Data on point defects in crystals that contain aluminium: maximum shift of a host atom and outward shift of the neighbours

Listed here are 14 point defects in crystals that contain aluminium with their maximum shift of a host atom and outward shift of the neighbours. All values were calculated with MEAM in LAMMPS.

```json
[
  {"crystal": "TiAl2", "crystal structure": "Cmmm", "defect": "Ti-on-Al antisite (site 1 of 3), cell of 36 atoms", "max. shift of a host atom (Å)": 0.01, "mean outward shift of neighbours (Å)": 0.01},
  {"crystal": "AlN", "crystal structure": "wurtzite", "defect": "N vacancy, −0.5% biaxial strain in the (0001) plane, cell of 35 atoms", "max. shift of a host atom (Å)": 0.03, "mean outward shift of neighbours (Å)": 0.01},
  {"crystal": "TiAlNi6", "crystal structure": "P4/mmm", "defect": "Ti-on-Al antisite, cell of 32 atoms", "max. shift of a host atom (Å)": 0.05, "mean outward shift of neighbours (Å)": 0.01},
  {"crystal": "AlCo", "crystal structure": "CsCl type", "defect": "Co vacancy, cell of 31 atoms", "max. shift of a host atom (Å)": 0.06, "mean outward shift of neighbours (Å)": -0.06},
  {"crystal": "MgAl2", "crystal structure": "cubic Laves", "defect": "Al vacancy, cell of 47 atoms", "max. shift of a host atom (Å)": 0.07, "mean outward shift of neighbours (Å)": -0.06},
  {"crystal": "Al9Co7", "crystal structure": "Pm-3m", "defect": "Co vacancy (site 2 of 3), cell of 31 atoms", "max. shift of a host atom (Å)": 0.08, "mean outward shift of neighbours (Å)": -0.07},
  {"crystal": "Ti2AlN3", "crystal structure": "C2/m", "defect": "N vacancy (site 3 of 4), cell of 35 atoms", "max. shift of a host atom (Å)": 0.08, "mean outward shift of neighbours (Å)": 0.00},
  {"crystal": "AlPt", "crystal structure": "P2_13", "defect": "Pt vacancy, cell of 31 atoms", "max. shift of a host atom (Å)": 0.09, "mean outward shift of neighbours (Å)": -0.05},
  {"crystal": "Al3Co2Ni", "crystal structure": "P-3m1", "defect": "Co vacancy, cell of 35 atoms", "max. shift of a host atom (Å)": 0.09, "mean outward shift of neighbours (Å)": -0.05},
  {"crystal": "TiAlNi2", "crystal structure": "Heusler", "defect": "Al-on-Ni antisite, cell of 32 atoms", "max. shift of a host atom (Å)": 0.13, "mean outward shift of neighbours (Å)": 0.11},
  {"crystal": "Al5Ni", "crystal structure": "P2/m", "defect": "Ni-on-Al antisite (next to 10 Al and 2 Ni), cell of 36 atoms", "max. shift of a host atom (Å)": 0.15, "mean outward shift of neighbours (Å)": -0.06},
  {"crystal": "AlFe3", "crystal structure": "Fm-3m", "defect": "Fe vacancy (next to 4 Al and 4 Fe), cell of 31 atoms", "max. shift of a host atom (Å)": 0.19, "mean outward shift of neighbours (Å)": -0.11},
  {"crystal": "Al5Ni2", "crystal structure": "C2/m", "defect": "Al-on-Ni antisite, cell of 28 atoms", "max. shift of a host atom (Å)": 0.25, "mean outward shift of neighbours (Å)": 0.05},
  {"crystal": "Al3Pt2", "crystal structure": "P-3m1", "defect": "Pt vacancy, cell of 44 atoms", "max. shift of a host atom (Å)": 0.26, "mean outward shift of neighbours (Å)": -0.03}
]
```

- The outward shift of the neighbours ranges from -0.11 Å for the Fe vacancy in AlFe3 to 0.11 Å for the Al-on-Ni antisite in TiAlNi2.
- Sorting the entries by outward shift of the neighbours gives no recognizable pattern in the maximum shift of a host atom.
- The 4 crystals that contain titanium have a mean outward shift of the neighbours of 0.03 Å, while the others average -0.04 Å.